Calculated minimum direct gap and effective electron mass for 11 crystals of four elements (vdW-DF-cx, SIESTA 5.4.2). Geometries: taken from a prior relaxation with PBEsol. Mean atomic masses were taken from the formulae and are not outputs of the runs.

| crystal | structure | mean atomic mass (u) | minimum direct gap (eV) | electron mass (mₑ) |
|---|---|---|---|---|
| LaScSi2O7 | C2 | 32.0 | 4.93 | 2.056 |
| KLaHf2O6 | Pmm2 | 63.1 | 3.72 | 0.627 |
| Ba2SrZr3O9 | Pmm2 | 52.0 | 3.42 | 0.557 |
| ZnCdW2O8 | P2 | 56.1 | 2.94 | 1.883 |
| NaV4SbO12 | P-1 | 30.0 | 1.61 | 3.631 |
| NaAgH2O2 | Pma2 | 27.5 | 1.39 | 0.644 |
| Sc4AlInN6 | Cm | 33.8 | 1.38 | 0.393 |
| BaSn3Pb2O9 | P4/mmm | 70.1 | 1.35 | 0.204 |
| Ba2SrSn3O9 | P4/mmm | 57.5 | 1.33 | 0.151 |
| AlInCu2O4 | C2/m | 41.6 | 1.18 | 0.481 |
| AlIn3Cu4O8 | C2/m | 47.1 | 0.74 | 0.474 |

Range of effective electron mass: from 0.151 mₑ for Ba2SrSn3O9 up to 3.631 mₑ for NaV4SbO12. The effective electron mass broadly follows the minimum direct gap: a larger minimum direct gap usually comes with a larger effective electron mass. Against the trend, KLaHf2O6 has an effective electron mass of 0.627 mₑ, smaller than the 3.631 mₑ of NaV4SbO12, even though its minimum direct gap of 3.72 eV is larger than the 1.61 eV of NaV4SbO12. Split by whether they contain barium: 3 crystals do, with a mean effective electron mass of 0.304 mₑ, and the rest average 1.274 mₑ.